For 15 crystals that contain scandium I give here the maximum zone-centre phonon frequency without LO shift, density, elastic constant C11 and mean nearest-neighbour distance. The values come from my own calculations with SevenNet-0+D3(BJ), run in SevenNet 0.13.0. Some of these crystals exist only on paper, and calculations like these do not show whether all of them can be made.

<table>
<tr><th>crystal</th><th>max. phonon at Γ, no LO shift (cm⁻¹)</th><th>density (g/cm³)</th><th>C11 (GPa)</th><th>mean nearest-neighbour distance (Å)</th></tr>
<tr><td>Sc2Sb2Te5Se (R3m)</td><td>219</td><td>6.0</td><td>64.4</td><td>2.8959</td></tr>
<tr><td>SrLi3ScTe4 (P-43m)</td><td>342</td><td>3.7</td><td>41.6</td><td>2.8468</td></tr>
<tr><td>Sc2Br3Cl3 (R3)</td><td>284</td><td>3.3</td><td>34.2</td><td>2.5492</td></tr>
<tr><td>Y6ScInN8 (R-3m)</td><td>566</td><td>6.0</td><td>274.2</td><td>2.3884</td></tr>
<tr><td>Sc2Br3F3 (R3)</td><td>407</td><td>3.5</td><td>68.3</td><td>2.2808</td></tr>
<tr><td>Sc4AlN5 (R-3m)</td><td>750</td><td>4.4</td><td>385.7</td><td>2.1820</td></tr>
<tr><td>ScAlInN3 (P3m1)</td><td>634</td><td>5.9</td><td>305.3</td><td>2.1726</td></tr>
<tr><td>ScIn3O6 (P-3m1)</td><td>602</td><td>6.0</td><td>236.8</td><td>2.1322</td></tr>
<tr><td>NaScTi2O6 (Fm-3m)</td><td>931</td><td>3.9</td><td>388.8</td><td>2.0666</td></tr>
<tr><td>MgSc4ZnO8 (F-43m)</td><td>613</td><td>3.9</td><td>208.7</td><td>2.0532</td></tr>
<tr><td>ScGa2BiO6 (R3)</td><td>648</td><td>7.1</td><td>271.6</td><td>2.0076</td></tr>
<tr><td>ScAl2GaN4 (P-42m)</td><td>718</td><td>4.0</td><td>234.1</td><td>1.9383</td></tr>
<tr><td>ScAlO3 (R3c)</td><td>716</td><td>4.0</td><td>364.8</td><td>1.9140</td></tr>
<tr><td>ScGaCu2O4 (P-3m1)</td><td>723</td><td>5.3</td><td>179.5</td><td>1.8953</td></tr>
<tr><td>Sc2AsPO8 (I-4m2)</td><td>1009</td><td>4.0</td><td>253.6</td><td>1.7163</td></tr>
</table>

The highest elastic constant C11 in the table belongs to NaScTi2O6 (388.8 GPa), the lowest to Sc2Br3Cl3 (34.2 GPa). On the whole, the maximum zone-centre phonon frequency without LO shift is higher where the elastic constant C11 is higher.

Y6ScInN8 has a higher elastic constant C11 than ScGaCu2O4 (274.2 GPa against 179.5 GPa), yet its maximum zone-centre phonon frequency without LO shift is lower: 566 cm⁻¹ against 723 cm⁻¹. ScAlO3 and Sc2AsPO8 depart from the tendency as well. Although ScAlO3 has the higher elastic constant C11 of the two (364.8 GPa versus 253.6 GPa), its maximum zone-centre phonon frequency without LO shift (716 cm⁻¹) is lower than that of Sc2AsPO8 (1009 cm⁻¹). I compared the 4 crystals that contain aluminium with the remainder. Their mean elastic constant C11 is 322.5 GPa, that of the others 183.8 GPa.